So far, 13 crystals of space group P4/mmm have been calculated with PBEsol in VASP 6.6.1, and their elastic constant C33, Debye temperature, elastic constant C12 and density are listed in the table.

| crystal | C33 (GPa) | elastic Debye temperature (K) | C12 (GPa) | density (g/cm³) |
|---|---|---|---|---|
| TaNbRu6 | 435 | 464.5 | 225.76 | 12.782 |
| Ti2PtW | 313 | 349.7 | 157.59 | 12.989 |
| VAu3 | 212 | 217.6 | 137.10 | 16.547 |
| CdPtS2 | 238 | 272.8 | 135.18 | 8.901 |
| LaYAl2O6 | 380 | 732.0 | 133.78 | 6.071 |
| Ti3Zn2W | 170 | 362.9 | 131.89 | 8.300 |
| SrTi2SnO6 | 333 | 627.5 | 114.89 | 5.575 |
| TiPd | 277 | 377.3 | 106.42 | 8.583 |
| Mg5HgO6 | 180 | 544.4 | 86.63 | 5.481 |
| GaCuS2 | 177 | 404.8 | 69.41 | 5.358 |
| ZrSiC2 | 337 | 738.9 | 62.16 | 5.339 |
| MgZn | 57 | 259.1 | 49.46 | 4.318 |
| CaPbBi2 | 60 | 118.3 | 40.94 | 9.363 |

As a rule, a higher density goes along with a higher elastic constant C12 in this table. The trend does not hold for CaPbBi2 and SrTi2SnO6. Although CaPbBi2 has the higher density (9.363 g/cm³ against 5.575 g/cm³), its elastic constant C12 is lower: 40.94 GPa against 114.89 GPa.